Entries: 8 titanium-doped crystals. For each, maximum gap near the Fermi level and substitution energy as calculated with PBE (CP2K 2026.2).

| crystal | crystal structure | defect | max. gap near the Fermi level (eV) | substitution energy (eV) |
|---|---|---|---|---|
| YScInN3 | P3m1 | Ti-doped, cell of 24 atoms | 1.026 | 0.9 |
| NaLiNb2O6 | R3 | Ti-doped, cell of 40 atoms | 3.016 | 1.5 |
| Ba3SrNb2O9 | P-3m1 | Ti-doped, cell of 30 atoms | 2.831 | 1.4 |
| ZrPtGe | half-Heusler | Ti-doped, cell of 24 atoms | 1.256 | 0.6 |
| SnO2 | Cmmm | Ti-doped, −2.4% biaxial strain in the (110) plane, cell of 24 atoms | 1.510 | -4.6 |
| AlF3 | ReO3 type | Ti-doped, cell of 32 atoms | 4.744 | 1.1 |
| NbFeSb | half-Heusler | Ti-doped, cell of 24 atoms | 0.437 | -0.1 |
| NaYF4 | R-3m | Ti-doped, cell of 24 atoms | 4.070 | 3.8 |

- Where the substitution energy is higher, the maximum gap near the Fermi level is mostly larger too.
- Counterexample: substitution energy of Ti-doped YScInN3 is higher than that of Ti-doped SnO2 (0.9 eV, -4.6 eV), yet the maximum gap near the Fermi level of Ti-doped YScInN3 is smaller (1.026 eV, 1.510 eV).
- Ti-doped NaLiNb2O6 against Ti-doped AlF3 is a further case. The substitution energy of Ti-doped NaLiNb2O6 is higher (1.5 eV against 1.1 eV), while its maximum gap near the Fermi level, at 3.016 eV, is smaller than the 4.744 eV found for Ti-doped AlF3.
- The largest maximum gap near the Fermi level belongs to Ti-doped AlF3 (4.744 eV) and the smallest to Ti-doped NbFeSb (0.437 eV).

Defect energies: neutral defects, atoms exchanged with the pure elements.